### Crystals of two elements and their mean nearest-neighbour distance, product of resistivity and mean free path and electron–phonon coupling constant

Below are 8 crystals of two elements. For each, the mean nearest-neighbour distance, product of resistivity and mean free path and electron–phonon coupling constant are given. The values come from PBEsol calculations in the unnamed code.

```
crystal    structure  mean nearest-neighbour distance (Å)  resistivity × mean free path (×10⁻¹⁶ Ω m²)  electron–phonon coupling λ
BeNi       CsCl type                                2.237                                         6.7                       0.278
NbW           P4/mmm                                2.765                                         7.7                       0.293
CaPt2    cubic Laves                                2.843                                        10.8                       0.519
Al2Ir         P4/mmm                                2.544                                        11.7                       0.482
NbP             Cmcm                                2.480                                        12.0                       0.574
Hf2Al         I4/mcm                                2.785                                        12.7                       0.559
LaNi2    cubic Laves                                2.705                                        15.2                       0.327
ScGe            Cmcm                                2.664                                        15.4                       0.243
```

The mean nearest-neighbour distance does not predict the electron–phonon coupling constant here. No clear tendency is visible. NbW and Hf2Al have nearly the same mean nearest-neighbour distance: 2.765 Å and 2.785 Å. Their electron–phonon coupling constant differs clearly: 0.293 and 0.559.